Here are Young's modulus, Poisson's ratio, mean nearest-neighbour distance and bulk modulus for 9 crystals of four elements. None of these are measured. They were calculated with MACE-MPA-0+D3(BJ) in MACE 0.3.16.

```
crystal      structure  Young's modulus (GPa)  Poisson's ratio  mean nearest-neighbour distance (Å)  bulk modulus (GPa)
MgCd4Te2Se3        R3m                   33.2            0.368                                 2.69                  42
Hg2GeSnP4          I-4                   60.9            0.368                                 2.41                  77
La2YCu3O6         C2/m                   88.8            0.365                                 1.95                 110
Al2In2As3P        Pmm2                   74.2            0.332                                 2.46                  74
Rb2ZnNiCl6       P-3m1                   20.8            0.326                                 2.63                  20
Al4SbAsP2        P-42m                   98.2            0.313                                 2.42                  88
Ti2SnPbO6       P4/mmm                  239.6            0.293                                 2.13                 193
ScAlInN3        P2_1/m                  315.4            0.265                                 2.14                 223
Sr6SnPbO2       P4/mmm                   91.6            0.186                                 2.76                  49
```

Sr6SnPbO2 has the largest mean nearest-neighbour distance, at 2.76 Å. La2YCu3O6 has the smallest, at 1.95 Å. As a rule, a larger mean nearest-neighbour distance comes with a lower bulk modulus. The rule is not strict. ScAlInN3 and La2YCu3O6 are one exception. The mean nearest-neighbour distance of ScAlInN3 is larger (2.14 Å against 1.95 Å). But its bulk modulus is higher (223 GPa against 110 GPa).